### Change in volume per atom, distance to the site's neighbours and substitution energy calculated for point defects in crystals that contain niobium

Here we turn to 12 point defects in crystals that contain niobium, whose change in volume per atom, distance to the site's neighbours and substitution energy were calculated with MACE-MPA-0. All calculations were made in MACE, and the table below sets out the results.

```
crystal,crystal structure,defect,change in volume (%),mean distance to neighbours (Å),substitution energy (eV)
Nb3Ge,Pm-3n,"In-doped, cell of 32 atoms",1.47,2.97,1.379
TaNbWSi6,P2,"Ga-doped, cell of 36 atoms",0.54,2.84,0.688
KNbO3,P4mm,"Sr-doped, cell of 40 atoms",-1.21,2.84,-2.730
Nb3Mo13,Pm-3m,"Re-doped, cell of 32 atoms",-0.16,2.74,0.046
Nb2AsP,Imm2,"Si-doped, cell of 36 atoms",-0.14,2.59,0.419
NbCoSb,half-Heusler,"As-doped, cell of 24 atoms",-1.25,2.53,-0.083
Nb4CN2,I-4m2,"P-doped, cell of 35 atoms",2.14,2.38,1.778
Nb2CN,R-3m,"Zr-doped, cell of 28 atoms",0.87,2.28,-1.353
TaNbCN,R3m,"Ti-doped, cell of 28 atoms",-0.98,2.21,-1.315
Nb2C,CdI2 type,"Ti-doped, cell of 27 atoms",-0.31,2.16,-0.309
Li16Nb2N8O,R-3,"C-doped, cell of 27 atoms",1.64,2.16,3.311
TaNbC2,P-6m2,"Sb-doped, cell of 32 atoms",0.91,2.16,4.703
```

It is useful to split the table. The 5 crystals that contain carbon average 2.24 Å in distance to the site's neighbours, while the others average 2.67 Å. The distance to the site's neighbours and the substitution energy do not appear to be related in any clear way for these crystals.